Calculated electron affinity, minimum direct gap and ionisation energy for films that contain sulfur

For each of 12 films that contain sulfur, the following table gives the electron affinity, minimum direct gap and ionisation energy as calculated with HSE06@PBE in GPAW. All crystal structures were relaxed beforehand with PBE.

```
crystal           crystal structure                    film  electron affinity (eV)  minimum direct gap (eV)  ionisation energy (eV)
ZnSO4(100)                      I-4                   5.0 Å                    3.50                     6.19                    9.64
LiGaS2(110)                   I-42d                   8.0 Å                    3.28                     3.85                    7.12
Ga2SeS2(100)                   Imm2                   3.7 Å                    3.30                     3.72                    6.76
Zn2CdS3(100)                  I-4m2                   3.9 Å                    3.33                     3.39                    6.72
Na4SnS4(001)                P-42_1c                  14.0 Å                    3.64                     3.00                    6.64
SnSeS(110)                     Imma                  10.8 Å                    5.13                     1.29                    6.42
Cd2HgSeS2(11-20)               P3m1                   8.5 Å                    4.42                     1.96                    6.39
CsGaS2(001)                    C2/c                  16.6 Å                    2.31                     3.69                    6.01
Rh4Ir2S9(0001)                    –  8 Å, Ir at the surface                    5.20                     0.76                    5.73
BaAg2S2(10-11)                P-3m1                  13.5 Å                    3.67                     1.95                    5.61
NaSbSeS(11-20)                  R3m                   8.1 Å                    2.84                     2.25                    4.90
SnPb2S3(110)                 I4/mmm                   8.9 Å                    3.37                     1.16                    4.53
```

- Among these crystals, ZnSO4(100) has the largest minimum direct gap, 6.19 eV, and Rh4Ir2S9(0001) the smallest minimum direct gap, 0.76 eV.
- Crystals with a higher ionisation energy tend to have a larger minimum direct gap as well.
- An exception is SnSeS(110): its ionisation energy (6.42 eV) is higher than that of NaSbSeS(11-20) (4.90 eV), yet its minimum direct gap, 1.29 eV, is smaller than that of NaSbSeS(11-20) (2.25 eV).
- Splitting the table into the 3 crystals that contain gallium and the rest gives mean values of minimum direct gap of 3.75 eV and 2.44 eV, respectively.